## Crystals of space group Cmmm that contain oxygen: calculated band gaps

For 19 crystals of space group Cmmm that contain oxygen, the band gaps were calculated with r2SCAN in VASP. The results are given in the following table. Prior to these calculations, all structures were relaxed with PBEsol. Unlike the other columns, the mean atomic mass derives from the chemical formula alone.

\begin{tabular}{lrr}
\hline
crystal & mean atomic mass (u) & band gap (eV) \\
\hline
TaVSe2O2 & 70.3 & 0.00 \\
NbIr2RuO8 & 58.9 & 0.00 \\
SnTeO4 & 51.7 & 0.79 \\
TiTaO4 & 48.8 & 0.00 \\
BaCo3O4 & 47.3 & 0.00 \\
La3AlFe2O9 & 46.6 & 0.00 \\
TaAlO4 & 45.3 & 2.34 \\
GeTeO4 & 44.0 & 0.70 \\
SrCu2O3 & 43.8 & 0.00 \\
NbMo3O8 & 42.4 & 0.00 \\
HfTi2MoO8 & 41.5 & 0.00 \\
Sr3Ti2SnO9 & 41.4 & 2.83 \\
Sn3CO8 & 41.3 & 0.25 \\
HfSi2SnO8 & 40.1 & 3.55 \\
SiTeO4 & 36.6 & 0.41 \\
ZrSi3O8 & 25.3 & 3.53 \\
Mg3ZnO4 & 25.3 & 4.16 \\
Ti3SiO8 & 25.0 & 2.00 \\
Si3CO8 & 18.7 & 2.51 \\
\hline
\end{tabular}

In general, crystals with a larger band gap have a lower mean atomic mass, although the relation is not strict. The tendency is not followed by SnTeO4 and HfTi2MoO8. Here SnTeO4 has the larger band gap, 0.79 eV compared with 0.00 eV, while its mean atomic mass of 51.7 u is higher than the value of 41.5 u for HfTi2MoO8. A monotonic increase in band gap is seen down the group in the series SiTeO4 0.41 eV, GeTeO4 0.70 eV, SnTeO4 0.79 eV. Averaged over the 5 crystals that contain silicon, the band gap is 2.40 eV. For the others, the average is 0.79 eV.